## Density and mean nearest-neighbour distance of crystals that contain tellurium

Density and mean nearest-neighbour distance were calculated for 11 crystals that contain tellurium with PET-OMat-S in UPET 0.3.1 and are collected below. Note on mean atomic mass: derived from the formula only.

| crystal | structure | density (g/cm³) | mean atomic mass (u) | mean nearest-neighbour distance (Å) |
|---|---|---|---|---|
| Mg3Zn2CdTe6 | P31m | 4.519 | 90 | 2.741 |
| MgZnCd2Te4 | P222_1 | 5.026 | 103 | 2.766 |
| Cd4TeSe3 | Cm | 5.371 | 102 | 2.712 |
| Sb2TeS2 | I4/mmm | 5.580 | 87 | 2.875 |
| ScTe | rock salt | 5.590 | 86 | 2.948 |
| CdCu2SiTe4 | I-42m | 5.631 | 97 | 2.617 |
| Ge5Te4S | I4/mmm | 5.791 | 91 | 2.839 |
| Ba2CuTeO2 | P4/mmm | 6.031 | 83 | 2.558 |
| CrTe | NiAs type | 6.403 | 90 | 2.858 |
| Hg2TeSe | P3m1 | 7.441 | 152 | 2.759 |
| AuTe2I | Pmma | 7.461 | 145 | 2.917 |

Of all entries, ScTe has the largest mean nearest-neighbour distance and Ba2CuTeO2 the smallest (2.948 Å and 2.558 Å). Mean nearest-neighbour distance and density show no consistent trend here. MgZnCd2Te4 and Hg2TeSe: nearly equal mean nearest-neighbour distance (2.766 Å, 2.759 Å), clearly different density (5.026 g/cm³, 7.441 g/cm³).